**Volume per atom, formation energy and density computed for crystals that contain aluminium**

For 15 crystals that contain aluminium I have put together the volume per atom, formation energy and density below. None of these numbers are measured. They come from r2SCAN calculations run in the unnamed plane-wave code. The mean atomic mass column did not need any calculation, since it comes straight from the chemical formula.

```
crystal,mean atomic mass (u),volume per atom (Å³),formation energy (eV/atom),density (g/cm³)
BaAl3Cu (I4mm),56.4,21.994,-0.24,4.3
AlGa2N3 (Imm2),34.7,11.049,-0.97,5.2
Hf3Al4C6 (R-3m),55.0,11.905,-0.67,7.7
TiTa4Al18W (Cmmm),60.0,15.473,-0.35,6.4
Al12Ni2Rh6IrRu3 (Fmm2),64.8,13.006,-0.99,8.3
Ti2AlN3 (C2/m),27.5,9.162,-1.68,5.0
Al2PN (P-4m2),24.7,14.801,-0.87,2.8
Zr2Al3C4 (P6_3/mmc),34.6,11.991,-0.66,4.8
Al4CoNi2Cu (Pmmm),43.5,11.893,-0.52,6.1
HfAlWC (P-6m2),100.3,14.605,-0.41,11.4
Ti3Al8W (Amm2),45.3,15.463,-0.36,4.9
AlGa2InAsN3 (Cm),49.8,16.203,-0.38,5.1
Al3In2N5 (R-3m),38.1,9.983,-0.69,6.3
Y2Sc2AlIn3N8 (P2),47.0,12.400,-1.07,6.3
Al8AgAu4Pt3 (P1),106.1,16.596,-0.61,10.6
```

As a rough guide, the crystals whose formation energy is higher are mostly also the ones whose volume per atom is larger. The tendency does not hold for Al4CoNi2Cu and Al2PN. Although Al4CoNi2Cu has a higher formation energy (-0.52 eV/atom against -0.87 eV/atom), its volume per atom (11.893 Å³) is smaller than that of Al2PN (14.801 Å³). Of the crystals in the table, BaAl3Cu has the largest volume per atom (21.994 Å³) and Ti2AlN3 the smallest volume per atom (9.162 Å³).